Volume per atom and density calculated for crystals of space group R3m

Using the unnamed code, the volume per atom and density of the 9 crystals of space group R3m collected in this table were computed with PBE. No calculation is involved in the mean atomic mass, which follows from the composition given by the formula.

| crystal | volume per atom (Å³) | density (g/cm³) | mean atomic mass (u) |
|---|---|---|---|
| Fe2Co2Ni2PdPt | 12.6 | 10.680 | 81.06 |
| Hg5Te2S3 | 30.7 | 7.320 | 135.43 |
| Zn2Hg2SeS3 | 24.2 | 6.055 | 88.39 |
| In4CdAs4O | 27.2 | 5.421 | 88.74 |
| In4CdAs4Te | 30.8 | 5.381 | 99.90 |
| In4CdAs4Se | 29.7 | 5.319 | 95.03 |
| In4CdAs4S | 29.0 | 5.177 | 90.34 |
| BaCaTi2O6 | 12.7 | 4.834 | 36.91 |
| Al2Ga3P5 | 20.9 | 3.324 | 41.80 |

There is a general tendency for the mean atomic mass to be higher where the volume per atom is larger. An exception is In4CdAs4Te: its volume per atom (30.8 Å³) is larger than that of Hg5Te2S3 (30.7 Å³), yet its mean atomic mass, 99.90 u, is lower than that of Hg5Te2S3 (135.43 u). Going down the group of the exchanged element, the volume per atom grows with every step (In4CdAs4O 27.2 Å³, In4CdAs4S 29.0 Å³, In4CdAs4Se 29.7 Å³, In4CdAs4Te 30.8 Å³).

Volumes from PBE are usually slightly larger than measured, so the densities are slightly too low. From calculations of this kind alone, it is not clear that all of these crystals can be made, and some exist only on paper.